### Crystals of space group I4/mmm that contain hydrogen, calculated lattice parameter a and band gap

The lattice parameter a and band gap given here for 7 crystals of space group I4/mmm that contain hydrogen were calculated, with LDA as the method and GPAW as the code.

\begin{tabular}{lrr}
\hline
crystal & a (Å) & band gap (eV) \\
\hline
HfH2 & 3.44 & 0.0 \\
ZrH2 & 3.48 & 0.0 \\
TiH2 & 3.13 & 0.0 \\
Li2NiH4 & 4.52 & 0.4 \\
Li2PdH4 & 4.71 & 1.0 \\
Li2PtH4 & 4.68 & 1.5 \\
K2CaH4 & 4.29 & 3.1 \\
\hline
\end{tabular}

The lattice parameter a and the band gap broadly follow each other in this table: where one is larger, the other is mostly larger. An example that does not fit is Li2PdH4, whose lattice parameter a (4.71 Å) is larger than that of K2CaH4 (4.29 Å), although its band gap (1.0 eV) is smaller than that of K2CaH4 (3.1 eV).